Change in volume per atom, distance to the site's neighbours and substitution energy for a set of germanium-doped crystals that contain nitrogen

Here we list change in volume per atom, distance to the site's neighbours and substitution energy for 15 germanium-doped crystals that contain nitrogen. The calculations used MACE-MPA-0 and were run in MACE.

```json
[
  {"crystal": "Sc4GaN5", "crystal structure": "R-3m", "defect": "Ge-doped, cell of 40 atoms", "change in volume (%)": -0.120, "mean distance to neighbours (Å)": 2.1164, "substitution energy (eV)": 1.0},
  {"crystal": "Al4P3N", "crystal structure": "P-43m", "defect": "Ge-doped, cell of 32 atoms", "change in volume (%)": 0.673, "mean distance to neighbours (Å)": 2.4492, "substitution energy (eV)": 1.8},
  {"crystal": "AlGaPN", "crystal structure": "Pm", "defect": "Ge-doped, cell of 32 atoms", "change in volume (%)": 5.478, "mean distance to neighbours (Å)": 2.4844, "substitution energy (eV)": 2.3},
  {"crystal": "Ga6PN5", "crystal structure": "P3m1", "defect": "Ge-doped, cell of 36 atoms", "change in volume (%)": 4.918, "mean distance to neighbours (Å)": 2.2984, "substitution energy (eV)": 4.0},
  {"crystal": "Na3BN2", "crystal structure": "P2_1/c", "defect": "Ge-doped, cell of 24 atoms", "change in volume (%)": 8.114, "mean distance to neighbours (Å)": 1.7982, "substitution energy (eV)": 3.3},
  {"crystal": "MgTiIn2N4", "crystal structure": "P-6m2", "defect": "Ge-doped, cell of 32 atoms", "change in volume (%)": -2.051, "mean distance to neighbours (Å)": 1.9123, "substitution energy (eV)": -1.0},
  {"crystal": "Hf3Si3N8", "crystal structure": "C2", "defect": "Ge-doped, cell of 28 atoms", "change in volume (%)": 1.519, "mean distance to neighbours (Å)": 1.9567, "substitution energy (eV)": 1.7},
  {"crystal": "Sc3GaN4", "crystal structure": "R-3m", "defect": "Ge-doped, cell of 32 atoms", "change in volume (%)": -0.098, "mean distance to neighbours (Å)": 2.1152, "substitution energy (eV)": 1.1},
  {"crystal": "InN", "crystal structure": "wurtzite", "defect": "Ge-doped, cell of 36 atoms", "change in volume (%)": -1.984, "mean distance to neighbours (Å)": 1.9282, "substitution energy (eV)": -0.1},
  {"crystal": "AlN", "crystal structure": "wurtzite", "defect": "Ge-doped, cell of 48 atoms", "change in volume (%)": 0.999, "mean distance to neighbours (Å)": 1.9017, "substitution energy (eV)": 3.0},
  {"crystal": "Sc5InN6", "crystal structure": "Cmmm", "defect": "Ge-doped, cell of 24 atoms", "change in volume (%)": 6.874, "mean distance to neighbours (Å)": 2.4849, "substitution energy (eV)": 5.6},
  {"crystal": "Al3Ga2InN6", "crystal structure": "P3m1", "defect": "Ge-doped, cell of 36 atoms", "change in volume (%)": 0.714, "mean distance to neighbours (Å)": 1.9087, "substitution energy (eV)": 1.2},
  {"crystal": "ScInN2", "crystal structure": "Cm", "defect": "Ge-doped, cell of 36 atoms", "change in volume (%)": 3.193, "mean distance to neighbours (Å)": 2.5200, "substitution energy (eV)": 2.6},
  {"crystal": "AcN", "crystal structure": "wurtzite", "defect": "Ge-doped, cell of 48 atoms", "change in volume (%)": 2.070, "mean distance to neighbours (Å)": 2.9739, "substitution energy (eV)": 2.4},
  {"crystal": "Al3BN4", "crystal structure": "Cmc2_1", "defect": "Ge-doped, cell of 64 atoms", "change in volume (%)": 2.048, "mean distance to neighbours (Å)": 1.8838, "substitution energy (eV)": 1.3}
]
```

Sorting by substitution energy roughly sorts by change in volume per atom too. Crystals with a higher substitution energy mostly have a larger change in volume per atom. Ge-doped AlN is an exception. Its substitution energy is higher than that of Ge-doped AlGaPN (3.0 eV against 2.3 eV). Yet its change in volume per atom is smaller: 0.999 % against 5.478 %. Ge-doped Al4P3N and Ge-doped Al3BN4 are another exception. Ge-doped Al4P3N has the higher substitution energy (1.8 eV against 1.3 eV), but its change in volume per atom is smaller: 0.673 % against 2.048 %. Each defect is neutral. The reference for added or removed atoms is the pure element.